The following table gives minimum optical phonon frequency, elastic constant C44 and Young's modulus for 12 crystals of three elements. The values were obtained with SevenNet-0, as implemented in SevenNet.

```
crystal   structure  min. optical phonon at Γ (cm⁻¹)  C44 (GPa)  Young's modulus (GPa)
NaCrTe2        R-3m                            84.39       16.5                     42
ScNiGe        P-62m                            91.59       46.5                    103
Zr3GeO8        R-3m                          −172.43      143.4                    213
BeMoO4          I-4                            18.62       29.6                     62
HfNbN2        P-3m1                            83.68      119.6                    277
In3AsO6          R3                            76.28       28.0                     67
Cu2PF         P-4m2                            40.86        9.8                     47
Nb4CN3        P-3m1                            75.48       98.3                    253
Nb2Cu3Ag       P3m1                            43.69       35.3                     43
Zr3Sn3N8       R-3m                            93.34       62.5                    179
Al3SbAs2       P3m1                            54.94       21.6                     64
TaNbCo4       F-43m                            56.95       66.6                    151
```

In general, the elastic constant C44 is higher where the Young's modulus is higher. Al3SbAs2 and Nb2Cu3Ag run against this tendency. The Young's modulus is 64 GPa for Al3SbAs2 and 43 GPa for Nb2Cu3Ag, but the elastic constant C44 of Al3SbAs2, 21.6 GPa, is lower than that of Nb2Cu3Ag, 35.3 GPa. The elastic constant C44 ranges from 9.8 GPa for Cu2PF to 143.4 GPa for Zr3GeO8.

Where the table lists a negative phonon frequency, the mode is imaginary. The corresponding structure is therefore not stable in this form.